This screening covered 10 films that contain nitrogen. Their surface energy and mean nearest-neighbour distance were computed with MACE-MPA-0 in MACE and are collected in the table.

```
crystal       crystal structure    film  surface energy (J/m²)  mean nearest-neighbour distance (Å)
Ca2IN(11-20)               R-3m   3.8 Å                    0.4                                2.490
HfN(001)              rock salt  18.0 Å                    1.4                                2.229
ZnGeN2(100)              Pna2_1   5.4 Å                    1.4                                1.839
GaN(10-10)             wurtzite  11.2 Å                    1.5                                1.907
MgSiN2(100)              Pna2_1   5.3 Å                    1.9                                1.762
Zr2N(001)                rutile   6.6 Å                    2.1                                2.158
ZrHf3N4(100)               Imm2   7.9 Å                    2.1                                2.173
ZrN(110)              rock salt   9.7 Å                    2.4                                2.226
TaNbN2(100)                Imm2   5.9 Å                    2.5                                2.104
TaN(11-20)              WC type   8.9 Å                    2.7                                2.132
```

TaN(11-20) has the highest surface energy in the set, at 2.7 J/m², while the lowest surface energy belongs to Ca2IN(11-20), at 0.4 J/m². We see no consistent pattern linking mean nearest-neighbour distance to surface energy among these crystals. Compare HfN(001) (mean nearest-neighbour distance 2.229 Å, surface energy 1.4 J/m²) with ZrN(110) (mean nearest-neighbour distance 2.226 Å, surface energy 2.4 J/m²). The mean nearest-neighbour distance nearly agrees, while the surface energy does not.